PET-MAD-S 1.6 calculations in UPET gave the mean nearest-neighbour distance and density listed here for 15 crystals of space group Immm.

| crystal | mean nearest-neighbour distance (Å) | density (g/cm³) |
|---|---|---|
| Sn5SeS4 | 2.911 | 5.261 |
| Al2GaN3 | 2.022 | 5.324 |
| ZrTi2N3 | 2.140 | 6.045 |
| ZnCd2F6 | 2.208 | 6.156 |
| Sb2Te3 | 3.041 | 6.513 |
| Cd7Se5S2 | 2.774 | 6.677 |
| Cd5Se4S | 2.792 | 6.756 |
| TiNb2N3 | 2.131 | 7.391 |
| ZrNb2N3 | 2.205 | 7.801 |
| K2Au3 | 2.999 | 8.150 |
| VMo3 | 2.691 | 9.331 |
| Hf3PbO8 | 2.091 | 9.351 |
| Ti2Pt | 2.741 | 9.703 |
| ZrHf4N5 | 2.251 | 12.384 |
| Hf2TaC3 | 2.265 | 13.294 |

Across these crystals, mean nearest-neighbour distance and density do not follow each other in any clear way. Of all entries, Sb2Te3 has the largest mean nearest-neighbour distance (3.041 Å) and Al2GaN3 the smallest mean nearest-neighbour distance (2.022 Å).